A table of distance to the site's neighbours, change in volume per atom and density of states near the Fermi level for point defects in crystals that contain strontium

The table below lists the distance to the site's neighbours, change in volume per atom and density of states near the Fermi level of 8 point defects in crystals that contain strontium, all calculated with PBE in SIESTA 5.4.2.

| crystal | crystal structure | defect | mean distance to neighbours (Å) | change in volume (%) | DOS within 0.4 eV of the Fermi level (states/eV per atom) |
|---|---|---|---|---|---|
| SrCu2Sb2 | P4/nmm | 25% Au | 2.89 | 3.979 | 0.3 |
| Sr2HfRuO6 | I4/m | 16.7% N | 2.01 | 1.103 | 0.4 |
| SrPd2 | cubic Laves | 12.5% Ba | 3.35 | 0.841 | 0.4 |
| SrAg5 | P6/mmm | 25% K | 3.61 | 0.414 | 0.3 |
| BaSrNb2O6 | P4/mmm | 8.33% N | 2.00 | 0.091 | 0.2 |
| SrN2 | I4/mmm | O-doped, cell of 24 atoms | 1.47 | -0.017 | 0.6 |
| SrIr2 | I4_1/amd | 12.5% La, −1% biaxial strain in the (001) plane | 3.21 | -0.141 | 0.9 |
| Sr4LiMg | I422 | Cu-doped, cell of 24 atoms | 3.50 | -2.524 | 1.0 |

Where the change in volume per atom is larger, the density of states near the Fermi level tends to be lower. Compare Sr2HfRuO6 with 16.7% N with BaSrNb2O6 with 8.33% N. The change in volume per atom is larger for Sr2HfRuO6 with 16.7% N, 1.103 % against 0.091 %, and still the density of states near the Fermi level of Sr2HfRuO6 with 16.7% N is higher: 0.4 states/eV per atom against 0.2 states/eV per atom.